In what follows, 7 crystals that contain bromine are compared by their net spin moment per atom, band gap and formation energy, all calculated with r2SCAN in VASP 6.6.1.

```json
[
  {"crystal": "Ca2Fe2BrClO4 (Cm)", "net moment per atom (μB)": 1.00, "band gap (eV)": 0.838, "formation energy (eV/atom)": -2.27},
  {"crystal": "CsVBr3 (P6_3/mmc)", "net moment per atom (μB)": 0.60, "band gap (eV)": 1.682, "formation energy (eV/atom)": -1.75},
  {"crystal": "Cs3MnBr5 (I4/mcm)", "net moment per atom (μB)": 0.56, "band gap (eV)": 3.809, "formation energy (eV/atom)": -1.92},
  {"crystal": "Mg2FeBr6 (Fm-3m)", "net moment per atom (μB)": 0.47, "band gap (eV)": 0.000, "formation energy (eV/atom)": -0.75},
  {"crystal": "K3MoBr6 (Fm-3m)", "net moment per atom (μB)": 0.30, "band gap (eV)": 2.389, "formation energy (eV/atom)": -1.56},
  {"crystal": "KFeBr4 (P4/mmm)", "net moment per atom (μB)": 0.00, "band gap (eV)": 0.788, "formation energy (eV/atom)": -1.11},
  {"crystal": "RbFeBr4 (P4/mmm)", "net moment per atom (μB)": 0.00, "band gap (eV)": 0.797, "formation energy (eV/atom)": -1.15}
]
```

A larger band gap is, for the most part, accompanied by a lower formation energy. For K3MoBr6, the band gap of 2.389 eV exceeds the 0.838 eV of Ca2Fe2BrClO4, yet its formation energy is higher, −1.56 eV/atom against −2.27 eV/atom, contrary to the trend. The 4 crystals that contain iron have a mean band gap of 0.606 eV, the others one of 2.627 eV.